All entries in the table come from r2SCAN+D3(BJ) calculations in VASP and give the mean nearest-neighbour distance and minimum direct gap of 8 crystals that contain magnesium.

| crystal | mean nearest-neighbour distance (Å) | minimum direct gap (eV) |
|---|---|---|
| MgO (wurtzite) | 1.959 | 4.3 |
| MgHfO3 (P4mm) | 2.004 | 3.0 |
| MgSn5O6 (P4mm) | 2.154 | 1.7 |
| MgCdS2 (P3m1) | 2.462 | 2.5 |
| RbMg2AsSe (I-4m2) | 2.658 | 1.1 |
| Mg4I5Br3 (Cm) | 2.780 | 4.3 |
| MgTe (wurtzite) | 2.780 | 3.2 |
| MgTe (rock salt) | 2.950 | 2.9 |

Compared across the table, minimum direct gap and mean nearest-neighbour distance follow no evident pattern.